### Computed band gap and ionisation energy of selected films with (0001) faces

For this report I calculated the band gap and ionisation energy of 15 films with (0001) faces, using PBEsol in Quantum ESPRESSO, and the results are gathered in the table below.

```
crystal          crystal structure                    film  band gap (eV)  ionisation energy (eV)
GeO2(0001)                  P3_121                   5.7 Å            2.1                     8.2
Sc2O3(0001)                   R-3c                   9.4 Å            4.2                     8.1
SnO2(0001)                  P3_121                  10.4 Å            1.8                     7.4
AlGa3O6(0001)                    –  9 Å, Al at the surface            3.1                     6.9
ScInO3(0001)                   R-3                   9.6 Å            3.0                     6.5
Si15P2N18(0001)                  –   7 Å, P at the surface            1.5                     5.8
MgGeO3(0001)                   R-3                  18.3 Å            3.8                     5.8
Cu3AuO2(0001)                 R-3m                   5.8 Å            0.4                     5.6
La2O3(0001)                  P-3m1                  12.1 Å            4.0                     5.5
Ga3NO3(0001)                P6_3/m                   4.7 Å            0.8                     5.5
Sb(0001)                      R-3m                   3.7 Å            0.9                     5.1
Sn(0001)                  P6_3/mmc        15.1 Å, H-capped            0.0                     4.4
CaCd2Sb2(0001)                   –  8 Å, Cd at the surface            0.6                     4.2
Sr3GaN3(0001)               P6_3/m                  10.7 Å            0.7                     3.5
Ba3GaN3(0001)               P6_3/m                  14.2 Å            0.5                     2.9
```

- Of the crystals in the table, GeO2(0001) has the highest ionisation energy (8.2 eV) and Ba3GaN3(0001) has the lowest ionisation energy (2.9 eV).
- In most cases a higher ionisation energy goes with a larger band gap.
- One exception concerns SnO2(0001) and La2O3(0001). The ionisation energy is higher for SnO2(0001) (7.4 eV) than for La2O3(0001) (5.5 eV), while the band gap of SnO2(0001), at 1.8 eV, is smaller than that of La2O3(0001), at 4.0 eV.
- A further exception is found with GeO2(0001) and MgGeO3(0001). Here GeO2(0001) has the higher ionisation energy (8.2 eV against 5.8 eV), yet its band gap is smaller than that of MgGeO3(0001) (2.1 eV against 3.8 eV).